# Germanium vacancies: computed outward shift of the neighbours, defect formation energy and maximum shift of a host atom

This table lists the outward shift of the neighbours, defect formation energy and maximum shift of a host atom of 16 germanium vacancies. All values were calculated with MACE-MPA-0 in MACE.

| crystal | crystal structure | defect | mean outward shift of neighbours (Å) | defect formation energy (eV) | max. shift of a host atom (Å) |
|---|---|---|---|---|---|
| Ge3As4 | P31c | Ge vacancy (site 2 of 2), cell of 27 atoms | -0.63 | 0.62 | 2.28 |
| GeH | – | Ge vacancy, sheet, cell of 35 atoms | -2.00 | 1.04 | 2.23 |
| Si3Ge4Sn | R3m | Ge vacancy (site 1 of 4), cell of 31 atoms | -0.61 | 2.16 | 2.08 |
| SiGe2 | P3m1 | Ge vacancy (next to 1 Ge and 3 Si), cell of 23 atoms | -0.59 | 1.96 | 2.05 |
| Si11Ge3 | R3m | Ge vacancy (next to 3 Ge and 1 Si), cell of 41 atoms | -0.54 | 1.69 | 1.96 |
| Ge11C | P3m1 | Ge vacancy (site 6 of 11), cell of 35 atoms | 0.51 | 0.90 | 0.81 |
| Si3Ge5 | P-42m | Ge vacancy (next to 1 Ge and 3 Si), −1% biaxial strain in the (001) plane, cell of 31 atoms | -0.32 | 2.42 | 0.54 |
| SiGe6 | R-3m | Ge vacancy (site 2 of 6), cell of 55 atoms | -0.34 | 1.69 | 0.49 |
| Ge7Sn | P3m1 | Ge vacancy (site 3 of 7), cell of 31 atoms | -0.25 | 2.18 | 0.40 |
| SiGe15 | Pm | Ge vacancy (site 15 of 15), cell of 31 atoms | -0.29 | 1.91 | 0.33 |
| Zn2GeSnO6 | R3 | Ge vacancy, cell of 39 atoms | 0.18 | 9.21 | 0.33 |
| Ge | P6_3/mmc | Ge vacancy (site 2 of 2), cell of 31 atoms | -0.27 | 1.96 | 0.31 |
| SiGe5 | P6_3mc | Ge vacancy (site 5 of 5), cell of 47 atoms | -0.28 | 2.23 | 0.29 |
| RhGe | P2_13 | Ge vacancy, cell of 31 atoms | -0.06 | 0.22 | 0.25 |
| HfSiGe2O8 | P2 | Ge vacancy (site 2 of 2), cell of 23 atoms | 0.13 | 9.82 | 0.25 |
| CaBe2Ge2 | P4/nmm | Ge vacancy (5-fold site), cell of 29 atoms | 0.09 | 2.50 | 0.12 |

The outward shift of the neighbours and the maximum shift of a host atom mostly move in opposite directions here. Where the outward shift of the neighbours is larger, the maximum shift of a host atom is usually smaller. The tendency does not always hold. For the Ge vacancy in Ge11C the outward shift of the neighbours is 0.51 Å, for the Ge vacancy in SiGe5 it is -0.28 Å. The maximum shift of a host atom of the Ge vacancy in Ge11C is 0.81 Å, which is larger than the 0.29 Å of the Ge vacancy in SiGe5. The largest maximum shift of a host atom belongs to the Ge vacancy in Ge3As4 (2.28 Å). The smallest maximum shift of a host atom belongs to the Ge vacancy in CaBe2Ge2 (0.12 Å).

A note on the defects: they carry no charge, and their energies assume atoms are exchanged with the pure elements.